## Mean nearest-neighbour distance and minimum direct gap in crystals that contain aluminium, computed values

For 10 crystals that contain aluminium, mean nearest-neighbour distance and minimum direct gap were computed using RPBE in SIESTA 5.4.2, and the results are collected below.

```
crystal	structure	mean nearest-neighbour distance (Å)	minimum direct gap (eV)
Al2GaAs2P	P3m1	2.47	1.29
GaAlSb2	P-4m2	2.73	0.33
KAlO2	Fd-3m	2.17	3.09
Al3Sb2P	I-4m2	2.58	0.87
Al2O3	R-3	1.87	5.55
AlInP2	P-4m2	2.46	1.57
Ga3AlN4	P3m1	1.96	2.12
GaAlN2	R3m	1.93	2.57
VAlCd4O8	P2/m	2.03	0.51
Sc3AlN4	Cmmm	2.20	0.37
```

At 2.73 Å, the mean nearest-neighbour distance of GaAlSb2 is the largest in the set, while Al2O3 sits at the bottom with 1.87 Å. Broadly, where the minimum direct gap is larger, the mean nearest-neighbour distance is smaller. AlInP2 and VAlCd4O8 go against this: AlInP2 has the larger minimum direct gap (1.57 eV against 0.51 eV), yet its mean nearest-neighbour distance is larger, 2.46 Å against 2.03 Å. Compare Al2GaAs2P with Sc3AlN4 as well. The minimum direct gap of Al2GaAs2P is larger (1.29 eV vs 0.37 eV), while the mean nearest-neighbour distance of Al2GaAs2P is larger (2.47 Å vs 2.20 Å).